For 9 crystals of space group Cmmm I computed the band gaps with PBE in CP2K. The table gives the results. I used structures that had been relaxed beforehand with PBE+D3(BJ). The mean atomic mass is taken from the formula and is not an output of the calculations.

```
crystal,band gap (eV),mean atomic mass (u)
TaPF8,2.515,36.4
TaAsF8,2.766,40.8
TaSbF8,2.510,45.5
VSbCl8,0.000,45.6
TaBiF8,3.148,54.2
TaSbCl8,1.118,58.6
OsI2F2,0.000,96.4
OsI2Cl2,0.000,103.0
OsI2Br2,0.000,120.8
```

In general, where the band gap is larger, the mean atomic mass tends to be lower. An exception to this tendency: TaBiF8 has a band gap of 3.148 eV, above the 2.515 eV of TaPF8, but its mean atomic mass (54.2 u) is higher than that of TaPF8 (36.4 u). Taking the 5 crystals that contain tantalum separately, I get a mean band gap of 2.411 eV. The other crystals average 0.000 eV.